I ran r2SCAN+D3(BJ)-ATM calculations in the unnamed code for 15 crystals that contain lanthanum, and the table gives the resulting formation energy, minimum direct gap, density and mean nearest-neighbour distance.

```
crystal    structure  formation energy (eV/atom)  minimum direct gap (eV)  density (g/cm³)  mean nearest-neighbour distance (Å)
LaAgSeO         P3m1                      -1.833                    0.298             6.07                                2.458
LaAgSO          P3m1                      -1.950                    0.329             5.58                                2.411
LaLuSe3         Pnma                      -2.251                    2.193             6.74                                2.800
LaLuS3          Pnma                      -2.541                    2.611             5.66                                2.677
LaCuO2      P6_3/mmc                      -2.499                    2.760             5.42                                1.954
LaSc2BiO6         R3                      -3.216                    3.410             6.61                                2.127
LaAl2BiO6     P4/mmm                      -2.952                    3.807             7.75                                2.034
LaYAl2O6      P4/mmm                      -3.615                    4.082             6.06                                2.006
LaLuAl2O6     P4/mmm                      -3.550                    4.226             7.52                                1.996
LaScAl2O6        R32                      -3.533                    4.280             5.44                                1.958
NaLaZr2O6       Imm2                      -3.487                    4.369             5.44                                2.144
LaYO3          P-3m1                      -3.766                    4.428             6.15                                2.344
LaLuO3          Pnma                      -3.828                    4.646             8.26                                2.234
LaTaO4          P2/c                      -3.543                    4.704             7.75                                2.001
LaLuAl2O6        R32                      -3.603                    5.470             7.42                                1.976
```

There is a general tendency for the formation energy to be lower in crystals whose minimum direct gap is larger, with some departures. This does not hold for NaLaZr2O6 and LaYAl2O6. Although the minimum direct gap of NaLaZr2O6 is larger (4.369 eV compared with 4.082 eV), its formation energy is higher (-3.487 eV/atom compared with -3.615 eV/atom).

Likewise, LaTaO4 has a larger minimum direct gap than LaYO3 (4.704 eV compared with 4.428 eV), while the formation energy of LaTaO4, -3.543 eV/atom, is higher than the -3.766 eV/atom found for LaYO3. A mean minimum direct gap of 4.373 eV is found for the 5 crystals that contain aluminium, compared with 2.975 eV for the remainder. Whether each of these crystals can be synthesised is not something these calculations reveal, and some of them exist only on paper.